**Point defects in crystals that contain calcium, change in volume per atom, density of states near the Fermi level and substitution energy**

Below are change in volume per atom, density of states near the Fermi level and substitution energy for 18 point defects in crystals that contain calcium. The values were computed with PBEsol, using the unnamed code.

```
crystal,crystal structure,defect,change in volume (%),DOS within 0.4 eV of the Fermi level (states/eV per atom),substitution energy (eV)
CaCdBiF,P4/nmm,"Te-doped, cell of 32 atoms",0.7,0.14,-0.23
Ca2CuO3,Immm,"In-doped, cell of 30 atoms",3.4,0.17,0.63
Ca2NiH4,Cmmm,"Cd-doped, cell of 28 atoms",-1.1,0.27,1.41
CaSi2,R-3m,"Ni-doped, −1.2% biaxial strain in the (0001) plane, cell of 48 atoms",-0.3,0.29,1.11
CaCu2O3,Pmmn,"N-doped, cell of 48 atoms",0.3,0.29,3.85
CaAu2Ge2,I4/mmm,"As-doped, cell of 25 atoms",0.3,0.30,0.08
CaSb2,Cmcm,"Ga-doped, cell of 24 atoms",-0.2,0.31,0.43
CaPd5Se,P4/mmm,"Zn-doped, cell of 28 atoms",-2.1,0.36,0.80
CaIrO3,Cmcm,"Ta-doped, cell of 30 atoms",0.9,0.37,-6.76
Ca3NbO4,Pm-3m,"Na-doped, cell of 32 atoms",-1.0,0.38,1.52
Ca4In2N,I4_1/amd,"C-doped, cell of 28 atoms",2.0,0.41,3.59
CaNi3O4,Pm-3n,"S-doped, cell of 32 atoms",3.7,0.41,2.66
SrCaZr2Al8,R3m,"Ti-doped, cell of 48 atoms",-0.5,0.49,0.84
CaLiSn,P-6m2,"Ni-doped, cell of 36 atoms",-1.2,0.50,1.09
CaNbPd6,P4/mmm,"Mg-doped, cell of 32 atoms",-1.3,0.51,0.04
CaFe2As2,I4/mmm,"Ru-doped, cell of 25 atoms",1.3,0.62,0.03
CaPd5,P6/mmm,"Ag-doped, cell of 36 atoms",0.5,0.80,0.22
CaYMg4,F-43m,"Mn-doped, cell of 24 atoms",-1.8,0.86,1.19
```

Substitution energy and change in volume per atom show no clear relation in this table. Of the crystals listed, N-doped CaCu2O3 has the highest substitution energy and Ta-doped CaIrO3 the lowest.

Neutral defects only. The reference for exchanged atoms is the pure elements.